The table lists mean nearest-neighbour distance and surface energy for 13 films that contain platinum, calculated with SevenNet-l3i5 in SevenNet 0.13.0.

| crystal | crystal structure | film | mean nearest-neighbour distance (Å) | surface energy (J/m²) |
|---|---|---|---|---|
| FeNi2Pt(110) | Pmmm | 8.4 Å | 2.488 | 1.86 |
| CoCuPt(11-20) | P3m1 | 5.3 Å | 2.407 | 1.78 |
| PtIrSi2(010) | P2_1/m | 7.1 Å | 2.348 | 1.41 |
| TiPtSi2(010) | Pmn2_1 | 11.3 Å | 2.504 | 1.39 |
| PtRh(10-10) | R-3m | 6.3 Å | 2.607 | 1.31 |
| PdPtSi2(010) | P2_1/m | 5.3 Å | 2.431 | 1.27 |
| ThPt2Si2(100) | P4/nmm | 4.3 Å | 2.556 | 1.27 |
| NiPtSn2(010) | Pnnm | 3.5 Å | 2.603 | 0.73 |
| Pt2SiGe(100) | Pmma | 7.4 Å | 2.492 | 0.67 |
| PtGe2(110) | Pnnm | 12.7 Å | 2.521 | 0.65 |
| LiMg2Pt(110) | Heusler | 9.0 Å | 2.721 | 0.64 |
| Pt3Te4Se2(010) | Cm | 7.9 Å | 2.564 | 0.57 |
| Li2PtSb(110) | F-43m | 9.0 Å | 2.630 | 0.48 |

At 1.86 J/m², the surface energy of FeNi2Pt(110) is the highest surface energy in the table. At 0.48 J/m², that of Li2PtSb(110) is the lowest surface energy. A larger mean nearest-neighbour distance tends to go with a lower surface energy, with some exceptions. Compared with Pt2SiGe(100), PtRh(10-10) has the larger mean nearest-neighbour distance (2.607 Å against 2.492 Å), yet its surface energy of 1.31 J/m² is higher than the 0.67 J/m² of Pt2SiGe(100). The tendency fails for TiPtSi2(010) and PdPtSi2(010) too: although the mean nearest-neighbour distance of TiPtSi2(010) (2.504 Å) is larger than that of PdPtSi2(010) (2.431 Å), its surface energy (1.39 J/m²) is higher than that of PdPtSi2(010) (1.27 J/m²). With mean nearest-neighbour distance values of 2.488 Å and 2.492 Å, FeNi2Pt(110) and Pt2SiGe(100) are close, yet their surface energy differs clearly: 1.86 J/m² against 0.67 J/m².